## Films that contain oxygen: ionisation energy, band gap and electron affinity

We calculated the ionisation energy, band gap and electron affinity of 14 films that contain oxygen with rev-vdW-DF2. The calculations used VASP. The table gives the results. The structures come from an earlier relaxation with PBEsol.

```
crystal,crystal structure,film,ionisation energy (eV),band gap (eV),electron affinity (eV)
CsCuO(100),Cmcm,11.8 Å,2.457,0.545,1.91
HfO2(100),P4_2/nmc,8.9 Å,5.375,3.092,2.28
Al2O3(0001),R-3c,4.3 Å,5.795,3.196,2.60
LiSiNO(100),Pca2_1,13.0 Å,6.199,3.567,2.63
Sr2PdO3(001),–,"13 Å, Sr at the surface",3.127,0.328,2.80
SrCaPdO3(001),–,"13 Å, Ca at the surface",3.892,0.491,3.40
Ba2LaSbO6(010),C2/m,9.1 Å,5.253,1.660,3.59
MgZnO2(10-10),R-3m,5.2 Å,4.235,0.601,3.63
Sr2TiSnO6(100),I4/m,11.2 Å,6.505,2.619,3.89
WPbO4(001),I4_1/a,6.0 Å,7.426,3.476,3.95
HfTiO4(001),C2/m,14.5 Å,7.098,2.918,4.18
Ga2O3(0001),R-3c,6.7 Å,7.457,3.109,4.35
ZnO(100),–,"11 Å, Zn at the surface",5.886,1.012,4.87
TiO2(100),P2_1/c,14.1 Å,7.824,2.240,5.58
```

LiSiNO(100) has the largest band gap, 3.567 eV. Sr2PdO3(001) has the smallest band gap, 0.328 eV. Crystals with a higher ionisation energy tend to have a larger band gap. An exception is TiO2(100). Its ionisation energy of 7.824 eV is higher than the 5.795 eV of Al2O3(0001). Its band gap of 2.240 eV is smaller than the 3.196 eV of Al2O3(0001). Al2O3(0001) and ZnO(100) have nearly the same ionisation energy, 5.795 eV and 5.886 eV. Their band gaps differ clearly: 3.196 eV and 1.012 eV. On average, the band gap is 1.146 eV for the 3 crystals that contain strontium. For the rest, it is 2.311 eV.